### Table of volume per atom and density for crystals of space group P4/mmm that contain oxygen

For 12 crystals of space group P4/mmm that contain oxygen, the table gives the volume per atom and density as calculated with PBE in VASP 6.6.1. The formula gives the mean atomic mass directly, independent of the calculations.

```
crystal,volume per atom (Å³),density (g/cm³),mean atomic mass (u)
TaNb2O5,10.05,9.23,56
CeHf3O8,11.51,9.66,67
SrVO3,11.56,5.36,37
ZrPbO4,12.14,8.26,60
ZrO,15.11,5.89,54
Li3ZrO,18.28,2.33,26
Zr3SiO,18.69,5.65,64
Mg3Te2O,22.20,4.29,57
Ca2AlO,26.50,1.93,31
Ba2AlO,26.52,4.97,79
Sr2AlO,28.06,3.23,55
Mg5O,34.60,1.10,23
```

On the whole, the crystals with the larger volume per atom have the lower density. Compare Ba2AlO and Li3ZrO. The volume per atom of Ba2AlO is larger, 26.52 Å³ against 18.28 Å³, but its density is higher: 4.97 g/cm³ against 2.33 g/cm³.

Although Ba2AlO has more volume per atom than Li3ZrO, its atoms are heavier on average: 79 u compared with 26 u. Density is mean atomic mass over volume per atom, so this mass difference makes Ba2AlO the denser crystal. No steady trend in the volume per atom appears down the group: Ca2AlO 26.50 Å³, Sr2AlO 28.06 Å³, Ba2AlO 26.52 Å³.